This table lists elastic constant C44 and basal-plane lattice thermal conductivity at 300 K for 14 crystals of space group P-3m1. All values were calculated with PBEsol in VASP.

| crystal | C44 (GPa) | basal-plane lattice thermal conductivity at 300 K (W/(m K)) |
|---|---|---|
| Ca2MgS3 | 47.85 | 10.1 |
| La2SeO2 | 62.18 | 11.1 |
| GaInAg2O4 | 12.75 | 11.1 |
| CaZn2P2 | 38.87 | 7.8 |
| Cs2PtC2 | 4.76 | 1.1 |
| AlIn2N3 | 111.33 | 7.2 |
| SrZn2N2 | 85.76 | 8.8 |
| Sr2CaSe3 | 38.87 | 7.8 |
| Lu2InN3 | 91.66 | 15.8 |
| K2PtC2 | 6.10 | 2.1 |
| BaCaLi2Sb2 | 30.14 | 2.3 |
| Sc2GaN3 | 96.72 | 12.0 |
| CdPb2Te2S | 25.30 | 1.0 |
| AlGa2N3 | 142.61 | 12.0 |

- The basal-plane lattice thermal conductivity at 300 K ranges from 1.0 W/(m K) for CdPb2Te2S to 15.8 W/(m K) for Lu2InN3.
- Where the elastic constant C44 is higher, the basal-plane lattice thermal conductivity at 300 K is usually higher too.
- Compare AlIn2N3 with GaInAg2O4. The elastic constant C44 of AlIn2N3, 111.33 GPa, is higher than the 12.75 GPa of GaInAg2O4. The basal-plane lattice thermal conductivity at 300 K of AlIn2N3, 7.2 W/(m K), is lower than the 11.1 W/(m K) of GaInAg2O4. This goes against the tendency.
- For the 5 crystals that contain nitrogen, the basal-plane lattice thermal conductivity at 300 K averages 11.2 W/(m K). For all others it averages 6.0 W/(m K).